# Point defects in crystals that contain germanium compared by maximum atomic spin moment and gap between filled and empty levels

The table below lists the maximum atomic spin moment and gap between filled and empty levels of 6 point defects in crystals that contain germanium, all calculated with HSE03 in the unnamed code. Before these calculations, each structure was relaxed with another method, PBE.

```
crystal    crystal structure                                      defect  max. spin moment of an atom (μB)  gap between filled and empty levels (eV)
Mg2SiGeO6                 R3         Mg-on-Si antisite, cell of 40 atoms                             0.253                                       0.1
Ge2SiN4                   Cc  Ge vacancy (site 2 of 2), cell of 27 atoms                             0.584                                       1.1
HfGeO4                I4_1/a                  Nb-doped, cell of 24 atoms                             0.430                                       1.6
In2SiGeO7                 Cm                  Hg-doped, cell of 44 atoms                             0.190                                       0.7
Si3Ge3N8                  Pm                                    16.7% Al                             0.258                                       0.0
Sc2ZnGeO6                 R3  Sc vacancy (site 2 of 2), cell of 39 atoms                             0.714                                       1.7
```

The largest gap between filled and empty levels belongs to the Sc vacancy in Sc2ZnGeO6 (1.7 eV), while Si3Ge3N8 with 16.7% Al has the smallest (0.0 eV). As a rule of thumb, the maximum atomic spin moment follows the gap between filled and empty levels here. A crystal whose gap between filled and empty levels is larger mostly has a maximum atomic spin moment that is larger. Compare Hg-doped In2SiGeO7 and Si3Ge3N8 with 16.7% Al: the gap between filled and empty levels is larger for Hg-doped In2SiGeO7 (0.7 eV, against 0.0 eV), while the maximum atomic spin moment is smaller (0.190 μB, against 0.258 μB).